**Computed mean nearest-neighbour distance and density of crystals of space group P-6m2 that contain oxygen**

This table gives the mean nearest-neighbour distance and density of 12 crystals of space group P-6m2 that contain oxygen. The values come from CHGNet 0.3.0 calculations run in the chgnet package. Unlike the other columns, the mean atomic mass is fixed by the formula.

\begin{tabular}{lrrr}
\hline
crystal & mean atomic mass (u) & mean nearest-neighbour distance (Å) & density (g/cm³) \\
\hline
MnIn2FeO6 & 43.6 & 2.0288 & 5.899 \\
Al2CO & 20.5 & 2.0111 & 3.168 \\
KCaCO3F & 22.6 & 1.7888 & 2.537 \\
KMgCO3F & 20.3 & 1.6926 & 2.642 \\
Ca5ZnO6 & 30.1 & 2.2348 & 3.125 \\
Ti3GeS4O & 40.1 & 2.2202 & 3.810 \\
In2CuSnO6 & 50.8 & 2.0240 & 6.471 \\
ZnCd5O6 & 60.3 & 2.2217 & 6.505 \\
KSrCO3F & 29.4 & 1.8511 & 2.936 \\
Ni3GeS4O & 43.7 & 2.1372 & 4.713 \\
Nb2CO & 53.5 & 2.2641 & 7.414 \\
Ti4AlInO2 & 45.7 & 2.2934 & 5.362 \\
\hline
\end{tabular}

The largest value of the mean nearest-neighbour distance is 2.2934 Å, for Ti4AlInO2. The smallest is 1.6926 Å, for KMgCO3F. A larger mean nearest-neighbour distance tends to go with a higher mean atomic mass. The rule does not hold for every pair. Ca5ZnO6 and In2CuSnO6 go against this tendency. Ca5ZnO6 has the larger mean nearest-neighbour distance of the two (2.2348 Å against 2.0240 Å). Yet its mean atomic mass is lower (30.1 u against 50.8 u). The mean nearest-neighbour distance is almost equal for MnIn2FeO6 (2.0288 Å) and Al2CO (2.0111 Å). The mean atomic mass is 43.6 u for MnIn2FeO6 and 20.5 u for Al2CO. In the series KMgCO3F 1.6926 Å, KCaCO3F 1.7888 Å, KSrCO3F 1.8511 Å, only one element changes, moving down its group. The mean nearest-neighbour distance increases every time.